Calculated volume per atom and density of crystals that contain lanthanum

Listed below are the volume per atom and density of 8 crystals that contain lanthanum, as calculated with PBE+D3(BJ) in GPAW.

| crystal | volume per atom (Å³) | density (g/cm³) |
|---|---|---|
| LaPb3 (Cu3Au type) | 29.285 | 10.8 |
| LaLuO3 (P3m1) | 14.599 | 8.2 |
| LaTe (rock salt) | 32.769 | 6.8 |
| LaSe (rock salt) | 27.494 | 6.6 |
| LaI2 (I4/mmm) | 34.886 | 6.2 |
| LaS (rock salt) | 24.650 | 5.8 |
| LaP (rock salt) | 26.852 | 5.3 |
| LaBr2 (P6_3/mmc) | 32.868 | 5.0 |

No clear relation between volume per atom and density is apparent in this table. The density of a crystal follows from its mean atomic mass and its volume per atom, as the quotient of the two. Masses in u divided by volumes in Å³ are converted to g/cm³ by a factor of 1.6605.